Extinction coefficient at 193 nm and onset of strong absorption, crystals of three elements

Listed below are 17 crystals of three elements. Their extinction coefficient at 193 nm and onset of strong absorption were calculated in VASP with HSE06.

```
crystal  structure  extinction coefficient at 193 nm  onset of absorption above 10 per μm (eV)
ZnSiN2      Pna2_1                             0.207                                      6.21
Zn2SiO4      I-42d                             0.172                                      6.16
Be8S7O        Imm2                             0.234                                      6.13
Mg5HgO6      P-6m2                             0.284                                      5.70
Ba2SnO4     I4/mmm                             0.354                                      5.37
ScB3N4       P-43m                             0.598                                      4.94
Mg4Se3O      Pm-3m                             1.367                                      4.31
GaInS3          Cc                             1.300                                      4.06
AlCuO2    P6_3/mmc                             1.107                                      4.02
AlAgSe2      I-42d                             1.626                                      3.91
AlCuS2    P6_3/mmc                             1.044                                      3.86
Ba3PbO4       Amm2                             0.756                                      3.72
ScAgS2       I-42d                             1.384                                      3.68
CuBSe2       I-42d                             1.838                                      3.65
ZnSnP2       I-42d                             2.757                                      2.67
MgAs2P2     P2_1/c                             2.557                                      2.56
MgAs3P          Pc                             2.682                                      2.36
```

On the whole, the higher the extinction coefficient at 193 nm, the lower the onset of strong absorption. An exception is Mg4Se3O: its extinction coefficient at 193 nm is higher than that of Ba3PbO4 (1.367 against 0.756), yet its onset of strong absorption is higher (4.31 eV against 3.72 eV). For the 3 crystals that contain phosphorus, the mean extinction coefficient at 193 nm is 2.665, compared with 0.876 for the rest.